### Crystals of space group Pm-3m: density and volume per atom

This entry lists 18 crystals of space group Pm-3m together with their density and volume per atom, which I obtained from PBE calculations in the unnamed plane-wave code. Unlike the other columns, the mean atomic mass needs no calculation, since the formula fixes it. PBE tends to give slightly larger volumes than measured, and therefore slightly low densities.

| crystal | density (g/cm³) | volume per atom (Å³) | mean atomic mass (u) |
|---|---|---|---|
| Sn4F | 6.331 | 25.91 | 99 |
| Be6N | 1.614 | 10.01 | 10 |
| Nb3As2 | 6.632 | 21.46 | 86 |
| Ag2I3 | 5.313 | 37.28 | 119 |
| HfTi3N4 | 7.665 | 10.24 | 47 |
| Ba3P5 | 3.792 | 31.03 | 71 |
| Y3BO4 | 4.799 | 14.77 | 43 |
| Na3TeH | 3.042 | 21.57 | 40 |
| ZrAl3Si3 | 2.910 | 20.90 | 37 |
| Sc3AlP | 2.790 | 22.95 | 39 |
| AlN | 3.321 | 10.25 | 20 |
| BaMg3S4 | 3.057 | 22.98 | 42 |
| Be3PdCl3 | 3.704 | 15.36 | 34 |
| VH6 | 1.942 | 6.96 | 8 |
| Cs2Ge3 | 3.640 | 44.13 | 97 |
| YTl3Pb | 7.690 | 39.27 | 182 |
| TaMo4 | 9.256 | 20.26 | 113 |
| CdC4 | 5.741 | 9.28 | 32 |

I see the density and the mean atomic mass rising together in most cases: a crystal with a higher density usually has a higher mean atomic mass. Compare CdC4 with BaMg3S4: the first has the higher density (5.741 g/cm³ against 3.057 g/cm³) and still the lower mean atomic mass (32 u against 42 u). BaMg3S4 has the heavier atoms of the two and is still less dense than CdC4. The reason is that its atoms take up more room: 22.98 Å³ per atom against 9.28 Å³. The 3 crystals that contain aluminium have a mean density of 3.007 g/cm³, the others one of 4.948 g/cm³.